Table of minimum direct gap and electron affinity for films with (101) faces that contain oxygen

This table covers 7 films with (101) faces that contain oxygen. For each crystal it gives minimum direct gap and electron affinity, as calculated with HSE06 in VASP.

| crystal | crystal structure | film | minimum direct gap (eV) | electron affinity (eV) |
|---|---|---|---|---|
| BeO(101) | P4_2/mnm | 4.6 Å | 6.9 | 1.4 |
| TiO2(101) | I4_1/amd | 7.0 Å | 4.9 | 4.3 |
| SiO2(101) | rutile | 9.0 Å | 6.1 | 2.1 |
| GeO2(101) | P4_12_12 | 12.3 Å | 5.1 | 4.6 |
| SnO2(101) | rutile | 10.7 Å | 2.3 | 6.0 |
| ZrGeO4(101) | I4_1/a | 4.4 Å | 5.2 | 3.1 |
| CaWO4(101) | I4_1/a | 14.2 Å | 5.9 | 1.4 |

The minimum direct gap ranges from 2.3 eV for SnO2(101) to 6.9 eV for BeO(101). Where the electron affinity is larger, the minimum direct gap is usually smaller. Compare SiO2(101) with CaWO4(101). The electron affinity of SiO2(101) is larger: 2.1 eV against 1.4 eV. The minimum direct gap of SiO2(101) is larger: 6.1 eV against 5.9 eV.